Calculated lattice parameter b, band gap, lattice parameter a and maximum atomic spin moment of crystals of space group P2_1/c that contain oxygen

In the unnamed code, with PBE, the lattice parameter b, band gap, lattice parameter a and maximum atomic spin moment were calculated for 8 crystals of space group P2_1/c that contain oxygen, and the table reports the results.

```
crystal    b (Å)  band gap (eV)   a (Å)  max. spin moment of an atom (μB)
Gd2LuScO6   5.85          3.059  5.5864                               6.8
Y2TiNiO6    5.64          1.220  5.2962                               1.5
La2NiSnO6   5.82          1.167  5.6550                               1.6
Ba2CoH6O6   6.51          0.709  5.9737                               2.4
LiLa2RuO6   5.78          0.390  5.5613                               1.5
TiRuO4      4.88          0.000  4.9006                               0.4
La2CoRuO6   5.75          0.000  5.5501                               2.5
TiTaO4      4.77          0.000  5.6461                               0.5
```

Taken over the whole table, a larger maximum atomic spin moment is mostly found together with a larger lattice parameter b. An exception is La2NiSnO6 against La2CoRuO6: La2NiSnO6 has the larger lattice parameter b of the two (5.82 Å against 5.75 Å), yet its maximum atomic spin moment of 1.6 μB is smaller than that of La2CoRuO6 (2.5 μB). Usually, PBE gives band gaps that are smaller than those measured.